## The Fermi velocities of crystals that contain copper

For 10 crystals that contain copper, we calculated the Fermi velocities with LDA, using Elk 10.4.9. The results are collected in the table below. The geometries used throughout were relaxed beforehand with PBEsol, a different method from the one used for the properties. Unlike the calculated values, the mean atomic mass comes from the formula rather than from the calculations.

| crystal | structure | mean atomic mass (u) | mean Fermi velocity (×10⁵ m/s) |
|---|---|---|---|
| Cu2Pt | CdI2 type | 107.39 | 8.5 |
| CuAgPd2 | Heusler | 96.06 | 3.1 |
| CuPd | CsCl type | 84.98 | 3.7 |
| TaCu | CsCl type | 122.25 | 3.9 |
| GaCdCu | Pmmm | 81.89 | 10.4 |
| CuAuSn2 | P-3m1 | 124.48 | 11.3 |
| NbCu | CsCl type | 78.23 | 4.2 |
| AlCuO2 | P4mm | 30.63 | 1.8 |
| NiCu | P4/mmm | 61.12 | 3.0 |
| NiCu | CsCl type | 61.12 | 2.1 |

The Fermi velocity ranges from 1.8 ×10⁵ m/s for AlCuO2 to 11.3 ×10⁵ m/s for CuAuSn2. The mean atomic mass and the Fermi velocity largely go together in this set: a higher mean atomic mass usually comes with a higher Fermi velocity.

One departure concerns CuAgPd2 and NbCu. With 96.06 u, CuAgPd2 has a higher mean atomic mass than NbCu with 78.23 u, but its Fermi velocity is lower: 3.1 ×10⁵ m/s compared with 4.2 ×10⁵ m/s. The tendency also fails for TaCu compared with GaCdCu. The mean atomic mass of TaCu is higher (122.25 u against 81.89 u), and yet its Fermi velocity is lower than that of GaCdCu (3.9 ×10⁵ m/s against 10.4 ×10⁵ m/s). For TaCu and CuAuSn2 the mean atomic mass is nearly the same, 122.25 u and 124.48 u, whereas the Fermi velocity differs clearly: 3.9 ×10⁵ m/s for TaCu and 11.3 ×10⁵ m/s for CuAuSn2.